## Calculated effective electron mass and minimum direct gap: crystals that contain hafnium

In CP2K 2026.2, we ran PBE calculations on 6 crystals that contain hafnium. The table holds the resulting effective electron mass and minimum direct gap. Before these calculations, the structures had been relaxed with another method, r2SCAN. The mean atomic mass follows from the formula of each crystal, so it is not a calculated result.

| crystal | structure | electron mass (mₑ) | minimum direct gap (eV) | mean atomic mass (u) |
|---|---|---|---|---|
| ZrHfTiO6 | P3m1 | 1.945 | 2.1 | 45.95 |
| ZrHf2TiO8 | Cm | 1.067 | 3.1 | 52.01 |
| Zr3HfO8 | Amm2 | 0.836 | 4.3 | 48.35 |
| Zr3HfSe8 | Amm2 | 0.568 | 0.4 | 90.33 |
| ZrHfSi2Se8 | C222 | 0.526 | 0.5 | 79.80 |
| Zr3HfS8 | Amm2 | 0.194 | 0.9 | 59.05 |

The largest effective electron mass in the table belongs to ZrHfTiO6 and the smallest effective electron mass to Zr3HfS8. As a tendency, a crystal with a larger effective electron mass has a lower mean atomic mass.

Not every pair fits. Take Zr3HfSe8 (effective electron mass 0.568 mₑ, mean atomic mass 90.33 u) and Zr3HfS8 (effective electron mass 0.194 mₑ, mean atomic mass 59.05 u): Zr3HfSe8 has the larger effective electron mass, yet its mean atomic mass is higher. Among the crystals in the table, 3 contain oxygen. Their mean effective electron mass is 1.283 mₑ, compared with 0.429 mₑ for all others. Look at the series Zr3HfO8 0.836 mₑ, Zr3HfS8 0.194 mₑ, Zr3HfSe8 0.568 mₑ. One element goes down its group, and the effective electron mass does not change in one direction only.